# A table of hydrogen interstitials and their maximum gap near the Fermi level and maximum shift of a host atom

The table lists 8 hydrogen interstitials. For each one it gives the maximum gap near the Fermi level and maximum shift of a host atom. All values were calculated with r2SCAN in the unnamed code.

```
crystal  crystal structure                            defect  max. gap near the Fermi level (eV)  max. shift of a host atom (Å)
CaF2              fluorite  H interstitial, cell of 25 atoms                                4.00                          0.024
ScGa3C3           P6_3/mmc  H interstitial, cell of 57 atoms                                0.57                          0.136
Al2O3                  R-3  H interstitial, cell of 71 atoms                                6.75                          0.321
ZnO            zinc blende  H interstitial, cell of 33 atoms                                1.06                          0.348
InHO2               Pmn2_1  H interstitial, cell of 33 atoms                                2.44                          0.461
MgSiO3                 R-3  H interstitial, cell of 41 atoms                                6.04                          0.590
AlP            zinc blende  H interstitial, cell of 55 atoms                                1.88                          0.595
CdTe           zinc blende  H interstitial, cell of 33 atoms                                1.10                          0.650
```

The maximum shift of a host atom ranges from 0.024 Å for the H interstitial in CaF2 up to 0.650 Å for the H interstitial in CdTe. The maximum gap near the Fermi level and the maximum shift of a host atom vary here without a clear connection.